### Calculated values of effective hole mass, effective electron mass and minimum direct gap across crystals that contain sulfur

Below we give the effective hole mass, effective electron mass and minimum direct gap for 6 crystals that contain sulfur, as calculated with optB86b-vdW in VASP 6.6.1. We relax all crystal structures with r2SCAN+D3(BJ) before these calculations. The mean atomic mass column reflects the composition only and is not a result of the calculations.

```
crystal            hole mass (mₑ)  electron mass (mₑ)  minimum direct gap (eV)  mean atomic mass (u)
ZrS2 (P6_3mc)                 0.9               0.693                    1.500                 51.78
SnS2 (P6_3mc)                 1.4               0.390                    1.513                 60.94
WMo3Te2S6 (Imm2)              2.9               0.526                    0.678                 76.60
HfS2 (P6_3mc)                 0.8               0.610                    1.883                 80.87
Sn4TeSe4S3 (P3m1)             0.6               0.363                    0.706                 84.54
InSbS (C2/m)                  0.6               0.174                    1.205                 89.55
```

A larger effective electron mass mostly goes with a lower mean atomic mass in this set. One exception is HfS2: its effective electron mass is larger than that of SnS2 (0.610 mₑ against 0.390 mₑ), yet its mean atomic mass is higher (80.87 u against 60.94 u). The table spans effective electron mass values between 0.174 mₑ, for InSbS, and 0.693 mₑ, for ZrS2.